# Mean nearest-neighbour distance, density, maximum atomic spin moment and formation energy for crystals of space group P4/mmm that contain platinum

This table collects 17 crystals of space group P4/mmm that contain platinum together with their mean nearest-neighbour distance, density, maximum atomic spin moment and formation energy. The values come from calculations with PBE, run in VASP.

```
crystal	mean nearest-neighbour distance (Å)	density (g/cm³)	max. spin moment of an atom (μB)	formation energy (eV/atom)
FePt3	2.7557	17.89	3.29	-0.2120
NiAgPt2	2.7578	15.41	0.68	0.0635
Fe3Pt2	2.6234	13.64	2.99	-0.1681
Fe2PtRu	2.5930	12.35	2.92	0.0729
MnFeCo2Ni2Pt2	2.5216	12.15	3.32	-0.1160
Mn2FePt	2.5409	11.52	3.72	-0.0906
Fe3Pd2Pt	2.6870	11.46	2.97	-0.1157
CoNi6Pt	2.4928	10.88	1.83	-0.0280
Ni9PtRu2	2.5357	10.74	1.14	0.0668
Fe6Pd5Pt	2.6874	10.62	2.95	-0.0858
Co2Ni9Pt	2.4791	10.27	1.78	-0.0152
Fe4Co3Pt	2.4675	10.14	2.82	-0.0523
Fe2Ni9Pt	2.4934	10.07	2.88	-0.0775
Fe6PtGe	2.5567	10.04	2.62	-0.0875
Mn3Fe4Pt	2.4628	10.03	2.23	0.0739
Fe6CoPt	2.4987	9.93	2.75	-0.0614
Sr2FePtO6	2.1107	6.99	3.13	-1.6507
```

There is a tendency here: a larger mean nearest-neighbour distance usually goes along with a higher density. Fe6PtGe and CoNi6Pt go against this. With 2.5567 Å, Fe6PtGe has the larger mean nearest-neighbour distance (for CoNi6Pt it is 2.4928 Å), but the density of Fe6PtGe, 10.04 g/cm³, is lower than that of CoNi6Pt, 10.88 g/cm³. The mean nearest-neighbour distance runs from 2.1107 Å for Sr2FePtO6 up to 2.7578 Å for NiAgPt2.